# Table of lattice parameter a and elastic constant C13 for crystals of space group P-4m2

The table lists the lattice parameter a and elastic constant C13 of 10 crystals of space group P-4m2, calculated with WC in SIESTA. The results say nothing about whether all of these crystals can be produced, and some are purely hypothetical.

\begin{tabular}{lrr}
\hline
crystal & a (Å) & C13 (GPa) \\
\hline
LiHgSnSb2 & 4.96 & 29.4 \\
In4Sb3P & 4.51 & 37.0 \\
AlInSbP & 4.26 & 46.0 \\
MgHgS2 & 4.15 & 51.0 \\
Si3Sn & 4.05 & 51.0 \\
Si3Ge & 3.90 & 55.8 \\
Ga3CuP2Se2 & 3.91 & 59.5 \\
MgCdO2 & 3.41 & 101.1 \\
MgZnCd2O4 & 3.39 & 109.7 \\
GaInN2 & 3.36 & 124.1 \\
\hline
\end{tabular}

The elastic constant C13 ranges from 29.4 GPa for LiHgSnSb2 to 124.1 GPa for GaInN2. Crystals with a larger lattice parameter a generally have a lower elastic constant C13. Take Ga3CuP2Se2 and Si3Ge. The lattice parameter a of Ga3CuP2Se2 is larger, 3.91 Å against 3.90 Å, but its elastic constant C13, 59.5 GPa, is higher than that of Si3Ge, 55.8 GPa. The mean elastic constant C13 is 37.5 GPa for the 3 crystals that contain antimony and 78.9 GPa for all other crystals in the table.